**Table of band gaps for crystals that contain gallium**

The table lists the band gaps of 8 crystals that contain gallium, calculated with HSE06@PBE in GPAW 26.7.0. Before these calculations, the crystal structures had been relaxed with PBEsol. The mean atomic mass column is derived from the formula, not computed.

```
crystal,structure,band gap (eV),mean atomic mass (u)
GaInO3,R3c,3.3,47
AlGa2In2BAs6,Cm,1.0,71
Al2GaBAs4,P-42m,1.2,54
Al4GaP5,Imm2,2.3,33
LiGaS2,P3m1,1.7,35
Al3Ga3InSb7,Cm,1.1,90
Al3Ga2P4N,Cm,1.9,36
Ga3SbAsP,Cm,1.1,73
```

A larger band gap tends to go with a lower mean atomic mass. GaInO3 and LiGaS2 are an exception. With 3.3 eV against 1.7 eV, GaInO3 has the larger band gap, yet its mean atomic mass of 47 u is higher than the 35 u of LiGaS2. Of the crystals, 3 contain arsenic. Their mean band gap is 1.1 eV, against 2.1 eV for the others. The largest band gap belongs to GaInO3 at 3.3 eV, the smallest band gap to AlGa2In2BAs6 at 1.0 eV.